### Table of electron affinity, minimum direct gap and ionisation energy for films that contain oxygen

This table contains calculated electron affinity, minimum direct gap and ionisation energy for 7 films that contain oxygen. Method: PBEsol. Code: GPAW 26.7.0.

```
crystal,crystal structure,film,electron affinity (eV),minimum direct gap (eV),ionisation energy (eV)
TiGeO4(100),Cmmm,6.4 Å,5.2,2.61,7.82
Li2TiO3(010),Immm,5.9 Å,3.9,1.40,4.92
SnO2(001),–,"8 Å, Sn at the surface",5.9,0.58,6.48
TiO2(001),P4_2/mnm,5.9 Å,4.1,2.74,6.86
MgV2O6(010),C2/m,5.2 Å,5.2,2.49,7.67
GeO2(001),Pbcn,9.6 Å,5.2,2.37,7.56
Mg4ZnO5(100),–,"13 Å, Mg at the surface",4.1,0.24,4.32
```

Crystals with a higher ionisation energy tend to have a larger minimum direct gap. The trend does not hold for MgV2O6(010) relative to TiO2(001): ionisation energy 7.67 eV against 6.86 eV, minimum direct gap 2.49 eV against 2.74 eV. The crystal with the higher ionisation energy thus has the smaller minimum direct gap. The minimum direct gap is largest for TiO2(001) and smallest for Mg4ZnO5(100), at 2.74 eV and 0.24 eV respectively.